# Computed maximum atomic spin moment, density of states near the Fermi level and degree of spin polarisation near the Fermi level of crystals that contain oxygen

We report maximum atomic spin moment, density of states near the Fermi level and degree of spin polarisation near the Fermi level of 10 crystals that contain oxygen, all computed with r2SCAN+rVV10 using VASP. Structures were relaxed beforehand with PBEsol.

| crystal | structure | max. spin moment of an atom (μB) | DOS within 0.2 eV of the Fermi level (states/eV per atom) | degree of spin polarisation (%) |
|---|---|---|---|---|
| TiNbO4 | P-4m2 | 0.526 | 0.60 | 97.9 |
| Ba2CuTeO6 | I4/mmm | 0.681 | 0.06 | 100.0 |
| Sr2NbRuO6 | C2/m | 0.821 | 0.30 | 99.9 |
| BaTi3O6 | P4/mmm | 1.615 | 0.27 | 57.1 |
| VIn3O6 | R3 | 1.811 | 0.05 | 81.1 |
| YVO3 | Imma | 1.820 | 0.41 | 100.0 |
| TaVO4 | I-4m2 | 1.861 | 0.16 | 91.0 |
| NdIrO3 | cubic perovskite | 3.060 | 1.32 | 76.2 |
| SrCaMn2O5 | Pmmm | 3.325 | 0.11 | 46.5 |
| Sr2FeMoO6 | Fm-3m | 3.911 | 0.16 | 100.0 |

The density of states near the Fermi level ranges from 0.05 states/eV per atom for VIn3O6 to 1.32 states/eV per atom for NdIrO3. Across the table, the density of states near the Fermi level gives little indication of the maximum atomic spin moment.